Listed below are 16 crystals of three elements with their maximum atomic spin moment and formation energy. All values were calculated with PBE+U, using VASP.

| crystal | structure | max. spin moment of an atom (μB) | formation energy (eV/atom) |
|---|---|---|---|
| Gd5Cu2Hg | I4/mcm | 7.12 | -0.203 |
| GdFe11W | Imm2 | 7.05 | -0.009 |
| Gd3GaRu2 | Fd-3m | 7.00 | -0.277 |
| GdMgCu5 | Pnma | 6.93 | -0.186 |
| Gd3Cu3Bi4 | I-43d | 6.93 | -0.517 |
| Eu2Ga10Ni | I4/mmm | 6.73 | -0.401 |
| MnHg4O5 | P3m1 | 4.58 | -0.789 |
| MnCo7O12 | P-1 | 4.58 | -1.260 |
| Ca6Mn5O15 | R32 | 3.94 | -2.560 |
| KCo2F7 | Cmmm | 3.20 | -2.356 |
| Mn3CrO8 | P6_3mc | 3.20 | -1.828 |
| Na2CrF5 | C2/c | 2.91 | -3.074 |
| KCo3F7 | C2/c | 2.81 | -2.436 |
| Cs3NiF6 | P-1 | 2.33 | -2.635 |
| CaCr3O7 | Pmmn | 2.30 | -2.153 |
| MgVF5 | C2/c | 1.90 | -3.467 |

- The smallest maximum atomic spin moment is that of MgVF5, 1.90 μB. The largest is that of Gd5Cu2Hg, 7.12 μB.
- The tendency is for the maximum atomic spin moment to be larger in crystals whose formation energy is higher.
- Not every pair follows the tendency. CaCr3O7 has a higher formation energy than Ca6Mn5O15 (-2.153 eV/atom and -2.560 eV/atom), but its maximum atomic spin moment is smaller (2.30 μB and 3.94 μB).